Crystals of two elements: calculated density and volume per atom

The density and volume per atom shown below for 12 crystals of two elements were calculated with SevenNet-0, with every run done in SevenNet.

```
crystal    structure  density (g/cm³)  volume per atom (Å³)
Sc2C       CdI2 type             3.14                17.980
BaSi            Cmcm             4.33                31.753
ZnSe     zinc blende             5.07                23.648
BaSn5         P6/mmm             6.51                31.072
WO3           P4/ncc             6.68                14.400
MnGa          P4/mmm             7.68                13.475
CuSn          P6/mmm             7.76                19.511
PdSb2           Pa-3             8.18                23.678
HgTe          P3_221             8.22                33.157
Cr3Rh          Pm-3n             8.62                12.463
TaTe2           Pa-3             9.03                26.726
ZrAu2         I4/mmm            13.95                19.255
```

Across the table, the density does not follow the volume per atom in any obvious way. Dividing the mean atomic mass of a crystal by its volume per atom gives its density. Taking the mass in u and the volume in Å³, the factor 1.6605 turns this into g/cm³. ZrAu2 has the highest density in the set, at 13.95 g/cm³, while the lowest density belongs to Sc2C, at 3.14 g/cm³. Although the volume per atom of CuSn (19.511 Å³) is close to that of ZrAu2 (19.255 Å³), their density differs clearly, at 7.76 g/cm³ and 13.95 g/cm³.